Calculated band gaps of crystals that contain potassium

The following table gives 10 crystals that contain potassium together with their band gaps, as obtained from PW91 calculations run in GPAW 26.7.0. The structures themselves come from an earlier relaxation with PBE, not from the method used for the properties. Unlike the other columns, the mean atomic mass needs no calculation of this kind, since it is fixed by the formula.

| crystal | structure | mean atomic mass (u) | band gap (eV) |
|---|---|---|---|
| Cs3Rb2KBr3Cl3 | Cmm2 | 80 | 4.126 |
| Cs3K3Br2O2 | Fmmm | 71 | 0.539 |
| K2Pb2SbP | P3m1 | 108 | 0.302 |
| K2Sn2SbAs | P3m1 | 85 | 0.254 |
| K2Sn2SbP | P3m1 | 78 | 0.230 |
| KMnP | P4/nmm | 42 | 0.000 |
| KBa6Sc | P-6m2 | 114 | 0.000 |
| KNiS2 | C2/c | 40 | 0.000 |
| K2Ge2SbP | P3m1 | 63 | 0.000 |
| KInPt | half-Heusler | 116 | 0.000 |

The band gap and the mean atomic mass seem to vary independently in this set of crystals, with no clear pattern linking them. With PW91, calculated band gaps tend to come out smaller than the measured values.